**Table of maximum atomic spin moment and substitution energy for point defects in crystals that contain iron**

Below you will find 13 point defects in crystals that contain iron, each with its maximum atomic spin moment and substitution energy as calculated in VASP with PBE.

| crystal | crystal structure | defect | max. spin moment of an atom (μB) | substitution energy (eV) |
|---|---|---|---|---|
| Sr2LaFeO6 | R-3 | K-doped, cell of 30 atoms | 2.415 | 3.930 |
| AlFe3 | Fm-3m | In-doped, cell of 32 atoms | 2.414 | 1.788 |
| LaFe2BiO6 | R3 | Co-doped, cell of 30 atoms | 3.688 | 1.206 |
| FeS2 | Pnnm | Cl-doped, cell of 24 atoms | 0.227 | 1.179 |
| AlFe | CsCl type | Zn-doped, cell of 32 atoms | 1.224 | 1.154 |
| AlGaFeCo | P4mm | Zn-doped, cell of 32 atoms | 1.024 | 0.580 |
| FeNi3 | I4/mmm | Pt-doped, cell of 32 atoms | 2.902 | 0.017 |
| Fe7Co | Im-3m | Pt-doped, cell of 32 atoms | 2.540 | −0.204 |
| FeNi4 | I4/m | Pt-doped, cell of 30 atoms | 2.817 | −0.241 |
| Fe2Ni | I4/mmm | Pt-doped, −2% biaxial strain in the (001) plane, cell of 27 atoms | 2.503 | −0.275 |
| LuFe2 | cubic Laves | Ni-doped, cell of 24 atoms | 1.957 | −0.482 |
| FeReAs | P-62m | P-doped, cell of 27 atoms | 0.371 | −1.523 |
| Fe2TeO6 | P4_2/mnm | Nb-doped, cell of 36 atoms | 3.736 | −5.775 |

The maximum atomic spin moment is largest for Nb-doped Fe2TeO6 (3.736 μB) and smallest for Cl-doped FeS2 (0.227 μB). There is no clear pattern linking the maximum atomic spin moment to the substitution energy in these data. A similar maximum atomic spin moment does not guarantee a similar substitution energy. Co-doped LaFe2BiO6 and Nb-doped Fe2TeO6 sit at 3.688 μB and 3.736 μB, yet their substitution energy values are 1.206 eV and −5.775 eV.